Calculated band gap and ionisation energy of films with (11-20) faces

Here we look at 9 films with (11-20) faces. Their band gap and ionisation energy were calculated with LDA, using VASP 6.6.1, and are collected in the table.

| crystal | crystal structure | film | band gap (eV) | ionisation energy (eV) |
|---|---|---|---|---|
| GaInSb2(11-20) | P3m1 | 8.8 Å | 0.9 | 4.96 |
| AlGaO3(11-20) | R3c | 7.3 Å | 2.3 | 7.34 |
| Si(11-20) | P6_3/mmc | 9.5 Å, H-capped | 1.2 | 4.86 |
| MgZn3O4(11-20) | P3m1 | 8.0 Å | 1.7 | 6.08 |
| Pb2TeSe(11-20) | R-3m | 4.4 Å | 1.2 | 4.91 |
| K2BrCl(11-20) | R-3m | 6.6 Å | 3.9 | 5.73 |
| CaZn2Sb2(11-20) | P-3m1 | 8.7 Å | 0.6 | 4.15 |
| ScZnAlO4(11-20) | R3m | 8.0 Å | 3.1 | 6.13 |
| Al2GaP3(11-20) | P3m1 | 9.6 Å | 0.9 | 5.73 |

In this set, no crystal has a band gap above that of K2BrCl(11-20) (3.9 eV), and none has one below that of CaZn2Sb2(11-20) (0.6 eV). On the whole, a larger band gap goes with a higher ionisation energy in this table. Check Si(11-20) and GaInSb2(11-20) for yourself. Si(11-20) has the larger band gap (1.2 eV, against 0.9 eV for GaInSb2(11-20)), yet its ionisation energy (4.86 eV) is lower than that of GaInSb2(11-20) (4.96 eV).